Calculated values: density and minimum direct gap of crystals that contain tin

For 18 crystals that contain tin, the density and minimum direct gap given below were calculated with PBEsol+U using SIESTA.

```
crystal             density (g/cm³)  minimum direct gap (eV)
Ca2TiSnO6 (P4mm)              4.464                      3.0
WSnO5 (I4mm)                  4.803                      1.8
BaZrTiSnO6 (F-43m)            6.089                      2.7
TiSnPb2O6 (Imm2)              8.515                      2.4
CaTi2SnO6 (P4/mmm)            4.914                      2.0
Ti2SnPb3O9 (Cmmm)             8.453                      2.5
Ba2TiSnO6 (Fm-3m)             6.584                      2.6
Ba2TiSnO6 (P4mm)              6.562                      2.6
GeSnO4 (Cmmm)                 6.366                      0.3
SnO2 (rutile)                 6.637                      0.3
Ba2TiSnO6 (P4/mmm)            6.579                      1.9
TiSnPb2O6 (R3m)               8.549                      2.5
SnSiO4 (P2_1/c)               5.845                      1.6
TiSnPb2O6 (P4mm)              8.470                      2.1
SrSnO3 (I4/mcm)               6.258                      1.6
Ba3Ti2SnO9 (Cmmm)             6.426                      2.6
Li2MoSnO6 (R-3)               5.038                      2.5
MgSnO3 (P4mm)                 4.558                      1.2
```

Although their density is almost equal (6.562 g/cm³ for Ba2TiSnO6 (P4mm), 6.637 g/cm³ for SnO2), the two crystals differ markedly in minimum direct gap, with 2.6 eV and 0.3 eV. The table shows no clear relation between the density and the minimum direct gap. The mean minimum direct gap is 2.4 eV for the 11 crystals that contain titanium and 1.3 eV for all other crystals in the table.